Shear modulus, elastic constant C33 and volume per atom of crystals that contain tungsten

This table records the shear modulus, elastic constant C33 and volume per atom obtained for 20 crystals that contain tungsten. All values were calculated with EAM in LAMMPS.

```
crystal  structure  shear modulus (GPa)  C33 (GPa)  volume per atom (Å³)
TaW6           R-3                142.6      494.4                  16.1
W3Mo        P4/mmm                148.7      490.6                  15.9
TaW3      P4_2/mmc                110.7      488.4                  17.1
W2Mo5         R-3m                133.0      464.6                  15.8
TaW6        I4/mmm                141.6      462.2                  16.1
Ta3W4           R3                111.4      428.0                  16.7
AgW4          I4/m                120.5      418.9                  16.5
W5Mo3          R32                127.3      417.6                  16.6
TiW4          R-3m                126.6      417.2                  16.3
TaW2        I4/mmm                120.5      400.8                  16.4
Co2NiW3      P-3m1                 54.6      376.6                  14.2
Ta3WMo3        R3m                 99.1      372.0                  16.6
Ti2TaW5     I4/mmm                111.6      360.5                  16.5
TiCo4W       P-6m2                 66.0      296.6                  12.9
NiPt2W      P4/mmm                 45.5      291.1                  14.5
Ta8W        I4/mmm                 73.7      268.4                  17.7
TaCo2W2     I4/mmm                 80.1      250.3                  14.7
Pt4W          I4/m                 37.4      244.1                  15.7
Ni8W        I4/mmm                 72.1      229.1                  11.2
Pd4W          I4/m                 35.3      177.4                  15.6
```

Crystals with a higher elastic constant C33 mostly had a higher shear modulus as well. One exception was TaW3: its elastic constant C33 was higher than that of W5Mo3 (488.4 GPa against 417.6 GPa), yet its shear modulus was lower (110.7 GPa against 127.3 GPa). Of the entries, 3 contain nickel. Their mean shear modulus was 57.4 GPa, compared with 105.1 GPa for the others. The highest shear modulus was found for W3Mo, at 148.7 GPa. The lowest shear modulus belonged to Pd4W, at 35.3 GPa.